Below are 15 crystals of three elements. The columns give their band gaps. These values come from HSE06@PBE calculations in GPAW. A separate relaxation with PBE gave the crystal structures. The mean atomic mass is not a calculated result. It follows from the formula.

| crystal | structure | band gap (eV) | mean atomic mass (u) |
|---|---|---|---|
| RbReO4 | I4_1/a | 5.990 | 55.9 |
| PbClF | P4/nmm | 4.504 | 87.2 |
| PbZrO3 | Amm2 | 3.721 | 69.3 |
| KNbO3 | cubic perovskite | 3.355 | 36.0 |
| Cs2TeBr6 | Fm-3m | 2.811 | 97.0 |
| GeSnO4 | P2_12_12 | 2.636 | 42.6 |
| SiGeC14 | Imm2 | 2.528 | 16.8 |
| Rb2SnBr6 | Fm-3m | 2.317 | 85.5 |
| Al8As5P3 | Cm | 2.090 | 42.7 |
| MoSBr | F-43m | 1.678 | 69.3 |
| Al4B3P7 | Cm | 1.569 | 25.5 |
| Mg2AsI | R3m | 1.449 | 62.6 |
| GaIn3P4 | P-4m2 | 1.295 | 67.3 |
| MgTeO | R3 | 0.813 | 56.0 |
| MgGeSe2 | P3m1 | 0.556 | 63.7 |

Of all crystals here, RbReO4 has the largest band gap. Its value is 5.990 eV. The smallest band gap is that of MgGeSe2, at 0.556 eV. Knowing the mean atomic mass does not help to predict the band gap for these crystals. A similar mean atomic mass does not mean a similar band gap. RbReO4 and MgTeO show this. Their mean atomic masses are 55.9 u and 56.0 u, their band gaps 5.990 eV and 0.813 eV. Among the crystals here, 3 contain magnesium. For these, the band gap averages 0.939 eV. For all others it averages 2.874 eV.